## Results for crystals that contain beryllium, band gap and formation energy

Calculated band gap and formation energy are given for 13 crystals that contain beryllium. The calculations were done with PBE in GPAW. These results do not establish that all of the crystals can be made. Some exist only on paper.

| crystal | structure | band gap (eV) | formation energy (eV/atom) |
|---|---|---|---|
| BeH2 | P3_121 | 5.80 | −0.03 |
| MgBeS4 | P2_1/c | 2.01 | −0.65 |
| LiBeP | P4/nmm | 1.17 | −0.60 |
| SrBeS4 | P2_1/c | 0.86 | −0.77 |
| ZnBe5Cd3Hg3S12 | P31m | 0.85 | −0.59 |
| ZnBe2Al2Pd | Pm | 0.00 | −0.01 |
| ZnBe5 | P6/mmm | 0.00 | 0.13 |
| ZnBe4Ag | F-43m | 0.00 | 0.01 |
| ZnBe2Al2Ni | Pm | 0.00 | 0.00 |
| ZrBe12 | I4/mmm | 0.00 | −0.16 |
| Be2B | antifluorite | 0.00 | 0.05 |
| ZnBe2Al2Cu | Pm | 0.00 | 0.14 |
| Be12Fe | I4/mmm | 0.00 | −0.04 |

When the crystals are compared, a larger band gap is usually matched by a lower formation energy. One exception is BeH2 compared with SrBeS4: BeH2 has the larger band gap of the two (5.80 eV against 0.86 eV), yet its formation energy is higher (−0.03 eV/atom against −0.77 eV/atom).

A mean formation energy of −0.67 eV/atom is obtained for the 3 crystals that contain sulfur. The remaining crystals give −0.05 eV/atom. The formation energy ranges from −0.77 eV/atom for SrBeS4 to 0.14 eV/atom for ZnBe2Al2Cu.